Calculated density of states near the Fermi level and Fermi velocity of crystals that contain titanium

Listed below are 17 crystals that contain titanium together with their density of states near the Fermi level and Fermi velocity, as calculated in Elk 10.4.9 at the PBE level. We take the structures as relaxed with PBEsol, a separate method from the one behind the tabulated values. The mean atomic mass in the table is not a calculated result. It follows directly from the chemical formula.

| crystal | DOS within 0.2 eV of the Fermi level (states/eV per atom) | mean atomic mass (u) | mean Fermi velocity (×10⁵ m/s) |
|---|---|---|---|
| TiTa (Cmmm) | 1.734 | 114.4 | 3.6 |
| TiFe (CsCl type) | 0.273 | 51.9 | 4.5 |
| TiNbRu2 (P4/mmm) | 0.749 | 85.7 | 3.5 |
| TiTaRu2 (P4/mmm) | 0.768 | 107.7 | 3.5 |
| Ti2PdPt (Pmm2) | 1.079 | 99.3 | 3.2 |
| TiNbCN (R3m) | 0.337 | 41.7 | 6.5 |
| TiWC (P3m1) | 0.326 | 81.2 | 2.2 |
| TiMnHg2 (P4/mmm) | 2.039 | 126.0 | 1.6 |
| Ti2O (CdI2 type) | 0.365 | 37.2 | 3.7 |
| TiW (Cmmm) | 1.355 | 115.9 | 4.2 |
| TiWN (P3m1) | 0.404 | 81.9 | 5.4 |
| TiH2 (fluorite) | 0.564 | 16.6 | 1.9 |
| TiRh (CsCl type) | 1.373 | 75.4 | 3.5 |
| HfTiN2 (P-6m2) | 0.269 | 63.6 | 4.2 |
| TiNbGe2 (Cmmm) | 0.523 | 71.5 | 4.1 |
| TiZn (WC type) | 0.623 | 56.6 | 3.6 |
| TiAs (NiAs type) | 0.822 | 61.4 | 2.7 |

As a general trend, a crystal with a higher density of states near the Fermi level tends to have a higher mean atomic mass too. The trend does not hold for TiH2 and HfTiN2. Although the density of states near the Fermi level of TiH2 is higher (0.564 states/eV per atom against 0.269 states/eV per atom), its mean atomic mass of 16.6 u is lower than the 63.6 u of HfTiN2. The tendency fails too for TiZn relative to TiWC. The density of states near the Fermi level of TiZn is higher (0.623 states/eV per atom and 0.326 states/eV per atom respectively), but its mean atomic mass is lower (56.6 u and 81.2 u respectively). The mean density of states near the Fermi level is 0.337 states/eV per atom among the 3 crystals that contain nitrogen and 0.899 states/eV per atom among those that do not.